## Computed band gaps of selected crystals of space group Pm-3m that contain fluorine

For 11 crystals of space group Pm-3m that contain fluorine, the band gaps were calculated with GPAW at the HSE06@PBE level. The results are given in the table. The geometries used were obtained from a preceding relaxation with PBEsol. Unlike the other quantities, the mean atomic mass follows from the composition alone and was not obtained from the calculations.

| crystal | mean atomic mass (u) | band gap (eV) |
|---|---|---|
| Ba3CdF8 | 56.37 | 6.780 |
| Li4Cl3F | 19.14 | 7.298 |
| Rb4Cl3F | 58.40 | 6.472 |
| KLi3F4 | 16.99 | 8.094 |
| Li4ClF3 | 15.03 | 9.297 |
| Sr3PbF8 | 51.84 | 6.633 |
| Na4I3F | 61.46 | 4.975 |
| Cs3LiF4 | 60.21 | 6.190 |
| Na4Cl3F | 27.16 | 6.878 |
| Cs4Cl3F | 82.12 | 6.317 |
| K4Cl3F | 35.22 | 6.804 |

The band gap and the mean atomic mass are found to change in opposite directions in most cases. Not every pair fits. For Ba3CdF8 the band gap is 6.780 eV and the mean atomic mass is 56.37 u. For Sr3PbF8 they are 6.633 eV and 51.84 u. The mean atomic mass of Ba3CdF8 is higher, although its band gap is larger. Although Ba3CdF8 and Na4Cl3F have almost equal band gaps (6.780 eV and 6.878 eV), a clear difference in the mean atomic mass is found, with 56.37 u against 27.16 u.